VASP calculations with r2SCAN provided the change in volume per atom and distance to the site's neighbours of the 7 hafnium-doped crystals that contain carbon in the table.

```
crystal	crystal structure	defect	change in volume (%)	mean distance to neighbours (Å)
ZrNb2CN2	Immm	Hf-doped, cell of 30 atoms	-0.292	2.240
ZrTa4C5	R-3m	Hf-doped, cell of 40 atoms	-0.237	2.298
Nb2GaC	P6_3/mmc	Hf-doped, cell of 32 atoms	0.579	2.231
TaNbC2	P-6m2	Hf-doped, cell of 32 atoms	0.634	2.207
TiTaAlC	P-3m1	Hf-doped, cell of 32 atoms	1.153	2.204
TiWC	P3m1	Hf-doped, cell of 27 atoms	1.370	2.191
TiC	rock salt	Hf-doped, cell of 32 atoms	1.540	2.223
```

Hf-doped TiC has the largest change in volume per atom in the table, 1.540 %. The smallest value, -0.292 %, belongs to Hf-doped ZrNb2CN2. The table shows a tendency for the change in volume per atom and the distance to the site's neighbours to vary in opposite directions. Although Hf-doped TiC has a larger change in volume per atom than Hf-doped TiTaAlC (1.540 % and 1.153 %), its distance to the site's neighbours of 2.223 Å is larger than the 2.204 Å of Hf-doped TiTaAlC. Averaged over the 3 crystals that contain titanium, the change in volume per atom is 1.354 %. Over the other crystals it is 0.171 %.